This table holds Fermi velocity, lattice parameter a and density for 6 crystals of space group P6/mmm that contain gallium. The values come from PBE calculations in GPAW. Mean atomic mass comes from the formula, not from the calculations.

```
crystal,mean atomic mass (u),mean Fermi velocity (×10⁵ m/s),a (Å),density (g/cm³)
TaGa2,106.8,4.43,4.5557,10.8
VGa2,63.5,2.63,4.4110,7.1
TiGa2,62.4,2.64,4.3606,6.5
LaGa2,92.8,4.77,4.3470,6.3
YGa2,76.1,6.29,4.2345,5.9
CaGa2,59.8,5.73,4.3396,4.2
```

Fermi velocity and lattice parameter a mostly move in opposite directions here. TaGa2 runs against this: its Fermi velocity is higher than that of VGa2 (4.43 ×10⁵ m/s against 2.63 ×10⁵ m/s), but its lattice parameter a is larger (4.5557 Å against 4.4110 Å). The highest Fermi velocity belongs to YGa2, the lowest to VGa2.